This table lists the density of states near the Fermi level and work function of 7 films that contain lanthanum. We calculate all values with PBEsol in SIESTA 5.4.2. A prior relaxation with PBE provides the crystal structures for these calculations.

```
crystal        crystal structure                     film  DOS within 0.2 eV of the Fermi level (states/eV per atom)  work function (eV)
LaY(11-20)                   R3m                    3.7 Å                                                      2.546                 1.9
LaI(11-20)             NiAs type                    8.0 Å                                                      0.901                 2.2
LaC2(110)                      –  14 Å, La at the surface                                                      0.316                 2.4
La3Y2C10(110)                  –   14 Å, Y at the surface                                                      0.314                 2.9
LaRhSi3(100)                I4mm                    6.4 Å                                                      0.428                 3.8
LaMn2Ge2(101)             I4/mmm                   11.4 Å                                                      0.805                 4.4
La2CuO4(100)              I4/mmm                    4.0 Å                                                      0.211                 4.5
```

Crystals with a larger work function mostly have a lower density of states near the Fermi level. Compare LaMn2Ge2(101) with LaC2(110): LaMn2Ge2(101) has a larger work function (4.4 eV against 2.4 eV), and still its density of states near the Fermi level is higher (0.805 states/eV per atom against 0.316 states/eV per atom). At 2.546 states/eV per atom, the density of states near the Fermi level of LaY(11-20) is the highest in the table. La2CuO4(100) sits at the other end with 0.211 states/eV per atom.